# A table of mean nearest-neighbour distance, density and formation energy for crystals that contain tellurium

We calculated the mean nearest-neighbour distance, density and formation energy of 18 crystals that contain tellurium with LDA, using SIESTA 5.4.2, and collected the results in the table.

| crystal | structure | mean nearest-neighbour distance (Å) | density (g/cm³) | formation energy (eV/atom) |
|---|---|---|---|---|
| Zn6Te3SeS2 | P31m | 2.41 | 5.341 | -0.44 |
| Si2Te | Cmcm | 2.42 | 4.095 | 0.04 |
| Na2Nb3TeS6 | P-62m | 2.51 | 4.471 | -1.36 |
| ZnInAsTe | R3m | 2.52 | 5.704 | -0.24 |
| MgZn5Te5S | P3m1 | 2.54 | 5.365 | -0.41 |
| CdCu2GeTe4 | I-42m | 2.58 | 6.140 | -0.01 |
| MoTeSe | R3m | 2.59 | 7.635 | -0.45 |
| ZrHfTe2S2 | Pm | 2.62 | 6.747 | -1.38 |
| Cd2TeSe | Pmn2_1 | 2.66 | 5.876 | -0.41 |
| ZrTe2S | P2_1/m | 2.71 | 6.396 | -0.99 |
| MgHgTe10 | C2/m | 2.85 | 6.677 | -0.02 |
| GaInTe2 | I222 | 2.85 | 6.567 | -0.23 |
| TaTe4 | P4/mcc | 2.86 | 8.171 | -0.24 |
| Cd4Te2SeS | P4/mmm | 2.87 | 7.131 | -0.33 |
| Cd4Te3Se | R-3m | 2.91 | 7.515 | -0.28 |
| BiSbTe2Se | C2/m | 2.99 | 7.334 | -0.25 |
| Sn4Te7Se | P3m1 | 3.01 | 6.739 | -0.07 |
| CaSn3Te4 | Pm-3m | 3.14 | 6.089 | -0.65 |

Si2Te has the highest formation energy, 0.04 eV/atom, and ZrHfTe2S2 the lowest, -1.38 eV/atom. In this table, mean nearest-neighbour distance and formation energy show no clear relation.

A similar mean nearest-neighbour distance does not mean a similar formation energy. Na2Nb3TeS6 and ZnInAsTe have a mean nearest-neighbour distance of 2.51 Å and 2.52 Å, but a formation energy of -1.36 eV/atom and -0.24 eV/atom. The 6 crystals that contain sulfur have a mean formation energy of -0.82 eV/atom, the others one of -0.23 eV/atom.